The table below gives the mean nearest-neighbour distance and density for 14 crystals that contain mercury, all of them calculated with r2SCAN in VASP.

```
crystal      structure  mean nearest-neighbour distance (Å)  density (g/cm³)
HgGeO3             R32                                1.986              9.1
Be2CdHgS4         P3m1                                2.243              4.8
ZnCd2Hg3Te6       P3m1                                2.792              6.7
CdHg3SeS3         Amm2                                2.573              6.9
Hg5Se2S3         I-4m2                                2.607              7.6
Hg2O             Pn-3m                                2.248              9.9
ZnHg8Te6S3        P31m                                2.651              7.4
Mg4ZnHgAs4        P3m1                                2.669              5.3
Cs2HgO2         I4/mmm                                2.358              5.8
MgHgTe2           R-3m                                3.003              7.2
CdHg3TeSeS2       Amm2                                2.620              7.0
CuAgHgSnSe4       Ama2                                2.497              6.3
Hg5Se2S3           R3m                                2.601              7.6
Hg2TeSe          I-42d                                2.732              7.8
```

In this set, the mean nearest-neighbour distance is largest for MgHgTe2 and smallest for HgGeO3, at 3.003 Å and 1.986 Å respectively. I see no systematic connection between the density and the mean nearest-neighbour distance in these data. A similar mean nearest-neighbour distance does not imply a similar density here. The mean nearest-neighbour distance of Be2CdHgS4 is 2.243 Å and that of Hg2O is 2.248 Å, but their densities are 4.8 g/cm³ and 9.9 g/cm³.